### Computed shear modulus and mean nearest-neighbour distance of selected crystals of two elements

The table below lists the shear modulus and mean nearest-neighbour distance of 19 crystals of two elements, calculated with PBEsol in SIESTA.

| crystal | shear modulus (GPa) | mean nearest-neighbour distance (Å) |
|---|---|---|
| SrCa (CsCl type) | 6.07 | 3.86 |
| YTl3 (Cu3Au type) | 19.86 | 3.31 |
| MgIn3 (Cu3Au type) | 9.03 | 3.24 |
| La2P (I4/mmm) | 35.61 | 3.08 |
| NaGe3 (Cu3Au type) | 18.77 | 3.01 |
| PbS (rock salt) | 33.85 | 2.97 |
| YAs (rock salt) | 56.38 | 2.88 |
| SiSb (rock salt) | 42.64 | 2.81 |
| HfMo2 (cubic Laves) | 72.31 | 2.81 |
| PtBi2 (Pa-3) | 30.99 | 2.80 |
| AuPt (CsCl type) | 42.24 | 2.76 |
| TiZn3 (Cu3Au type) | 63.62 | 2.72 |
| ZnPd3 (Cmmm) | 58.17 | 2.69 |
| Nb3Pt (Pm-3n) | 89.32 | 2.64 |
| Mg3P2 (P-3m1) | 31.92 | 2.60 |
| RuSi (P2_13) | 112.32 | 2.39 |
| GaN (wurtzite) | 105.02 | 1.95 |
| AlN (P6_3/mmc) | 121.65 | 1.91 |
| WO3 (Cmcm) | 71.69 | 1.82 |

On the whole, the mean nearest-neighbour distance is smaller where the shear modulus is higher. Compare HfMo2 with Mg3P2: HfMo2 has the higher shear modulus (72.31 GPa against 31.92 GPa) but the larger mean nearest-neighbour distance (2.81 Å against 2.60 Å). The highest shear modulus here is that of AlN, 121.65 GPa, and the lowest is found for SrCa, 6.07 GPa.